The table below lists the formation energy and mean nearest-neighbour distance of 9 crystals that contain ruthenium. All values were calculated with PBEsol in VASP.

\begin{tabular}{lrr}
\hline
crystal & formation energy (eV/atom) & mean nearest-neighbour distance (Å) \\
\hline
Sr2RuPbO6 (I4/m) & -1.84 & 2.11 \\
URuB4 (Cmmm) & -0.55 & 1.96 \\
CoPt2RuSi8 (P4mm) & -0.50 & 2.39 \\
Ru2W2Si7Ge (Pm) & -0.37 & 2.49 \\
Ta2Ni3Ru2Si8 (R3m) & -0.36 & 2.39 \\
NbRuSi2 (I-4m2) & -0.35 & 2.57 \\
RuMo3Si8 (Cmmm) & -0.25 & 2.48 \\
NbRu (R-3m) & 0.07 & 2.75 \\
CuRu2 (P-3m1) & 0.21 & 2.60 \\
\hline
\end{tabular}

The mean nearest-neighbour distance ranges from 1.96 Å for URuB4 to 2.75 Å for NbRu. The mean nearest-neighbour distance and the formation energy mostly move in the same direction. A crystal with a larger mean nearest-neighbour distance usually also has a higher formation energy. Compare Sr2RuPbO6 and URuB4: the mean nearest-neighbour distance is larger for Sr2RuPbO6 (2.11 Å as opposed to 1.96 Å), yet the formation energy of Sr2RuPbO6 is lower, at -1.84 eV/atom against -0.55 eV/atom.